Below are 18 crystals of three elements with their volumes per atom. The values come from SevenNet-l3i5+D3(BJ) calculations in SevenNet. The mean atomic mass needs no calculation beyond the formula itself.

| crystal | volume per atom (Å³) | mean atomic mass (u) |
|---|---|---|
| BNO4 (I-4) | 7.8 | 14.80 |
| NaNO3 (R-3c) | 12.4 | 17.00 |
| SiGeO4 (P2) | 13.1 | 27.45 |
| AsPO4 (Pnma) | 12.6 | 28.32 |
| LiNbO3 (R3c) | 10.8 | 29.57 |
| MgZnO2 (C2/m) | 9.7 | 30.42 |
| ZrTiO4 (P2_1) | 10.8 | 33.85 |
| CaZrO3 (P3m1) | 12.7 | 35.86 |
| Sc3InN4 (P2_1/m) | 11.6 | 38.21 |
| MnAlFe2 (Heusler) | 11.1 | 48.40 |
| SiSbS3 (R-3) | 22.1 | 49.20 |
| Cs3CeF6 (Fm-3m) | 26.4 | 65.28 |
| Ag5Cl4F (I4/mmm) | 21.4 | 70.01 |
| Mo2Se3S (P-3m1) | 19.4 | 76.81 |
| LaBiO3 (R3c) | 16.9 | 79.18 |
| MoTeS (P-3m1) | 20.9 | 85.20 |
| ReTeS (F-43m) | 20.8 | 115.29 |
| ZrPtSn (half-Heusler) | 21.4 | 135.00 |

Of all the entries, Cs3CeF6 has the largest volume per atom, at 26.4 Å³. The smallest is that of BNO4, at 7.8 Å³. There is a general tendency for the volume per atom to increase with the mean atomic mass. MnAlFe2 and SiGeO4 go against this: MnAlFe2 has the higher mean atomic mass (48.40 u against 27.45 u), yet its volume per atom is smaller (11.1 Å³ against 13.1 Å³). Crystals that contain oxygen (9 of them) have an average volume per atom of 11.9 Å³, and the others one of 19.5 Å³.